**Overview of the mean nearest-neighbour distance and band gap of crystals that contain titanium**

This table gives the mean nearest-neighbour distance and band gap of 11 crystals that contain titanium. All values were calculated with PBE+U using SIESTA.

```json
[
  {"crystal": "Mg2TiO4", "structure": "spinel", "mean nearest-neighbour distance (Å)": 1.9464, "band gap (eV)": 4.47},
  {"crystal": "Li8TiO6", "structure": "R-3", "mean nearest-neighbour distance (Å)": 1.9508, "band gap (eV)": 3.62},
  {"crystal": "HfTiO4", "structure": "P2/c", "mean nearest-neighbour distance (Å)": 1.9904, "band gap (eV)": 3.02},
  {"crystal": "ZrHf2TiO8", "structure": "P-42m", "mean nearest-neighbour distance (Å)": 2.0248, "band gap (eV)": 3.54},
  {"crystal": "Hf2TiSnO8", "structure": "P2", "mean nearest-neighbour distance (Å)": 2.0357, "band gap (eV)": 3.21},
  {"crystal": "SrCaTi2O6", "structure": "Imm2", "mean nearest-neighbour distance (Å)": 2.0731, "band gap (eV)": 2.45},
  {"crystal": "BaTi2PbO6", "structure": "Pmm2", "mean nearest-neighbour distance (Å)": 2.1127, "band gap (eV)": 2.14},
  {"crystal": "Zr2TiPb3O9", "structure": "P3m1", "mean nearest-neighbour distance (Å)": 2.1263, "band gap (eV)": 2.82},
  {"crystal": "Sr3ZrTi2O9", "structure": "P4/mmm", "mean nearest-neighbour distance (Å)": 2.1549, "band gap (eV)": 2.20},
  {"crystal": "Sr2HfTiO6", "structure": "P4/mmm", "mean nearest-neighbour distance (Å)": 2.1621, "band gap (eV)": 2.09},
  {"crystal": "ZrTi3S6O2", "structure": "Amm2", "mean nearest-neighbour distance (Å)": 2.2020, "band gap (eV)": 0.24}
]
```

Looking at the band gaps and mean nearest-neighbour distances together, a larger band gap is mostly accompanied by a smaller mean nearest-neighbour distance. This does not hold for ZrHf2TiO8 and HfTiO4. Although the band gap of ZrHf2TiO8 is larger (3.54 eV compared with 3.02 eV), its mean nearest-neighbour distance of 2.0248 Å is larger than the 1.9904 Å of HfTiO4. In this set, the mean nearest-neighbour distance is largest for ZrTi3S6O2 and smallest for Mg2TiO4.

These calculations do not show whether all of these crystals can be made. Some of them exist only on paper.